### Computed density of states near the Fermi level and Fermi velocity across crystals with the hcp structure

For 7 crystals with the hcp structure I computed the density of states near the Fermi level and Fermi velocity with r2SCAN in Quantum ESPRESSO, and the results are collected in the table below. Before these calculations, all structures had been relaxed with PBE.

| crystal | DOS within 0.2 eV of the Fermi level (states/eV per atom) | mean Fermi velocity (×10⁵ m/s) |
|---|---|---|
| Ag | 0.266 | 14.4 |
| Ta | 1.290 | 4.7 |
| Zr | 0.838 | 3.8 |
| Co | 0.776 | 3.7 |
| Cr | 1.333 | 3.3 |
| Ti | 0.876 | 3.2 |
| Ni | 1.918 | 2.1 |

There is a general tendency for the Fermi velocity to be lower where the density of states near the Fermi level is higher, with some exceptions. One pair that goes against the trend is Ta and Co. The density of states near the Fermi level is 1.290 states/eV per atom for Ta and 0.776 states/eV per atom for Co, while the Fermi velocity is 4.7 ×10⁵ m/s and 3.7 ×10⁵ m/s, so the Fermi velocity of Ta is higher despite its higher density of states near the Fermi level. Looking at the Fermi velocity, the extremes are Ag at 14.4 ×10⁵ m/s and Ni at 2.1 ×10⁵ m/s.